Results for crystals of space group P-43m that contain carbon: bulk modulus and lattice parameter a

In the table that follows, 8 crystals of space group P-43m that contain carbon are listed together with their bulk modulus and lattice parameter a. These values were not measured but calculated, with SevenNet-l3i5 in SevenNet 0.13.0.

```
crystal	bulk modulus (GPa)	a (Å)
Ge7C	61.8	5.52
GeSn4C3	98.2	5.34
Si4Ge3C	82.8	5.31
Si7C	105.9	5.23
Zr3SiC4	139.1	4.97
SiSn3C4	132.8	4.90
Si4GeC3	106.2	4.69
Ti3SiC4	164.1	4.66
```

The bulk modulus ranged from 61.8 GPa for Ge7C to 164.1 GPa for Ti3SiC4. As a tendency, the bulk modulus decreased across the table as the lattice parameter a increased. One exception was Zr3SiC4: its lattice parameter a was larger than that of Si4GeC3 (4.97 Å against 4.69 Å), yet its bulk modulus, 139.1 GPa, was higher than the 106.2 GPa of Si4GeC3.